## Electron affinity, ionisation energy and minimum direct gap of films with (0001) faces

For 7 films with (0001) faces, the electron affinity, ionisation energy and minimum direct gap were calculated with LAK using VASP, and the results are collected below. All calculations start from structures that had already been relaxed with PBEsol.

| crystal | crystal structure | film | electron affinity (eV) | ionisation energy (eV) | minimum direct gap (eV) |
|---|---|---|---|---|---|
| SiO2(0001) | P3_121 | 5.5 Å | 4.57 | 8.7 | 4.2 |
| Al2O3(0001) | R-3c | 6.5 Å | 1.64 | 7.6 | 6.0 |
| Ge4Br(0001) | – | 13 Å, H-capped, Br at the surface | 4.91 | 5.7 | 0.7 |
| Te(0001) | P3_121 | 11.9 Å | 4.83 | 5.2 | 0.6 |
| Mg3P2(0001) | P-3m1 | 13.0 Å | 1.67 | 4.0 | 2.5 |
| C(0001) | P6_3/mmc | 14.6 Å, H-capped | 0.50 | 3.2 | 2.7 |
| Ba3GaN3(0001) | P6_3/m | 14.2 Å | 2.20 | 3.0 | 0.9 |

In general, where the electron affinity is larger, the minimum direct gap is smaller, with some exceptions. SiO2(0001) and Mg3P2(0001) go against this: SiO2(0001) has an electron affinity of 4.57 eV and Mg3P2(0001) one of 1.67 eV, but the minimum direct gap is 4.2 eV for SiO2(0001) and 2.5 eV for Mg3P2(0001), so that of SiO2(0001) is larger. With an electron affinity of 1.64 eV, Al2O3(0001) is very close to Mg3P2(0001) at 1.67 eV. In minimum direct gap, however, the two are well apart, at 6.0 eV and 2.5 eV.